## Calculated maximum zone-centre phonon frequency without LO shift and lattice parameter a of crystals of space group P-6m2 that contain nitrogen

Using UPET, the maximum zone-centre phonon frequency without LO shift and lattice parameter a were calculated at the PET-MAD-S 1.6+D3(BJ) level for 8 crystals of space group P-6m2 that contain nitrogen, and the values are summarised in the following table. Mean atomic masses were computed from the chemical formulae and do not depend on the calculations.

| crystal | max. phonon at Γ, no LO shift (cm⁻¹) | a (Å) | mean atomic mass (u) |
|---|---|---|---|
| AlBN2 | 1255.4 | 2.862 | 16 |
| MgZnNF | 460.2 | 3.493 | 31 |
| AlBAsN | 952.3 | 3.233 | 32 |
| B4PN3 | 1695.5 | 2.722 | 15 |
| GaBAsN | 917.4 | 3.267 | 42 |
| GaBN2 | 1079.1 | 2.921 | 27 |
| AlBSbN | 947.3 | 3.453 | 43 |
| B2PN | 1392.4 | 2.902 | 17 |

Of the crystals considered, B4PN3 has the highest maximum zone-centre phonon frequency without LO shift, at 1695.5 cm⁻¹, whereas MgZnNF, at 460.2 cm⁻¹, has the lowest. Crystals with a larger lattice parameter a generally have a lower maximum zone-centre phonon frequency without LO shift. AlBSbN and GaBAsN depart from this pattern: with 3.453 Å against 3.267 Å, AlBSbN has the larger lattice parameter a, yet its maximum zone-centre phonon frequency without LO shift of 947.3 cm⁻¹ is higher than the 917.4 cm⁻¹ found for GaBAsN.